### Calculated shortest interatomic distances for crystals of the CsCl type that contain arsenic

I ran PBE calculations in the unnamed plane-wave code for 6 crystals of the CsCl type that contain arsenic, and the table collects the resulting shortest interatomic distances. The mean atomic mass in the table is not a calculated result. It follows directly from the formula.

| crystal | mean atomic mass (u) | shortest distance (Å) |
|---|---|---|
| TlAs | 140 | 3.190 |
| TaAs | 128 | 2.784 |
| NbAs | 84 | 2.787 |
| VAs | 63 | 2.658 |
| TiAs | 61 | 2.768 |
| AsN | 44 | 2.464 |

At the top end of the shortest interatomic distance column sits TlAs with 3.190 Å. At the bottom end sits AsN with 2.464 Å. In most cases, a crystal whose mean atomic mass is higher also has a shortest interatomic distance that is larger. TaAs goes against this. Its mean atomic mass is higher than that of NbAs (128 u against 84 u), yet its shortest interatomic distance is smaller (2.784 Å against 2.787 Å).